## Table of Young's modulus, linear thermal expansion coefficient at 300 K, transverse speed of sound and band gap, crystals of space group P-43m

Below are Young's modulus, linear thermal expansion coefficient at 300 K, transverse speed of sound and band gap of 16 crystals of space group P-43m. The values come from PBEsol calculations run in Quantum ESPRESSO 7.5.

\begin{tabular}{lrrrr}
\hline
crystal & Young's modulus (GPa) & linear thermal expansion at 300 K (×10⁻⁶/K) & transverse speed of sound (km/s) & band gap (eV) \\
\hline
Na7LiS4 & 42.4 & 26.96 & 3.00 & 2.534 \\
Be3CdTe4 & 72.7 & 7.69 & 2.29 & 1.740 \\
Zn3HgS4 & 73.6 & 6.06 & 2.28 & 1.230 \\
AlIn3As4 & 75.4 & 4.79 & 2.37 & 0.176 \\
Zn3CdS4 & 75.7 & 6.05 & 2.53 & 1.715 \\
AlIn3P4 & 90.3 & 4.07 & 2.86 & 1.168 \\
Ga4SbAs3 & 96.2 & 6.32 & 2.67 & 0.000 \\
Ga4SbN3 & 111.2 & 6.64 & 2.59 & 0.000 \\
ZnBe3Se4 & 112.0 & 7.12 & 3.10 & 2.554 \\
Li4Al4SiGe3 & 121.4 & 12.82 & 4.13 & 0.000 \\
SiGe7 & 123.2 & 5.72 & 3.20 & 0.168 \\
Li4Al4Si3Ge & 124.9 & 11.90 & 4.75 & 0.000 \\
Li4Zn4PN3 & 154.8 & 18.16 & 3.67 & 0.000 \\
Al4PN3 & 209.8 & 4.21 & 5.26 & 0.000 \\
InB3N4 & 383.2 & 4.71 & 5.34 & 3.387 \\
B4AsN3 & 548.2 & 3.89 & 7.39 & 0.408 \\
\hline
\end{tabular}

Transverse speed of sound ranges from 2.28 km/s for Zn3HgS4 to 7.39 km/s for B4AsN3. A higher transverse speed of sound generally goes with a higher Young's modulus, though not in every case. Na7LiS4 and Zn3CdS4 break the pattern. Transverse speed of sound: 3.00 km/s for Na7LiS4, 2.53 km/s for Zn3CdS4. Young's modulus: 42.4 GPa for Na7LiS4, 75.7 GPa for Zn3CdS4, so the Young's modulus of Na7LiS4 is lower. AlIn3P4 is also an exception: it has the higher transverse speed of sound (2.86 km/s against 2.59 km/s for Ga4SbN3), yet its Young's modulus is lower, at 90.3 GPa against 111.2 GPa. PBEsol tends to give band gaps below the measured values.